# Mean nearest-neighbour distances of crystals that contain strontium

We start from a table of 12 crystals that contain strontium. The columns give the mean nearest-neighbour distances, which were obtained from PET-OMAD-S calculations run in UPET 0.3.1. The mean atomic mass listed here follows from the formula and does not depend on the calculations.

<table>
<tr><th>crystal</th><th>structure</th><th>mean atomic mass (u)</th><th>mean nearest-neighbour distance (Å)</th></tr>
<tr><td>Sr2CdPt2</td><td>Immm</td><td>135.56</td><td>2.8886</td></tr>
<tr><td>SrHf2SnO6</td><td>P4/mmm</td><td>65.93</td><td>2.2147</td></tr>
<tr><td>SrGeSb</td><td>R3</td><td>94.00</td><td>2.8397</td></tr>
<tr><td>NaSrLiGeS4</td><td>I-4</td><td>39.80</td><td>2.4156</td></tr>
<tr><td>SrCa4La3</td><td>Im-3m</td><td>83.08</td><td>3.7012</td></tr>
<tr><td>Sr2MgTeO6</td><td>P4/mmm</td><td>42.31</td><td>2.1408</td></tr>
<tr><td>SrCaZr2O6</td><td>P4/mmm</td><td>40.61</td><td>2.2201</td></tr>
<tr><td>Sr2AsH</td><td>P4/mmm</td><td>62.79</td><td>2.6935</td></tr>
<tr><td>SrC2</td><td>P-1</td><td>37.21</td><td>1.7574</td></tr>
<tr><td>Sr3Ca3Au2Hg2</td><td>Amm2</td><td>117.82</td><td>3.1631</td></tr>
<tr><td>Sr3Zn6SbAs5</td><td>P31m</td><td>76.77</td><td>2.6419</td></tr>
<tr><td>BaSrHfSnO6</td><td>F-43m</td><td>61.81</td><td>2.2231</td></tr>
</table>

In most rows, the mean nearest-neighbour distance is larger when the mean atomic mass is higher. This is a tendency rather than a strict rule. Compare SrHf2SnO6 and NaSrLiGeS4. SrHf2SnO6 has the higher mean atomic mass, 65.93 u against 39.80 u. But its mean nearest-neighbour distance, 2.2147 Å, is smaller than the 2.4156 Å of NaSrLiGeS4. If we sort by mean nearest-neighbour distance, SrCa4La3 comes out on top with 3.7012 Å and SrC2 ends up last with 1.7574 Å.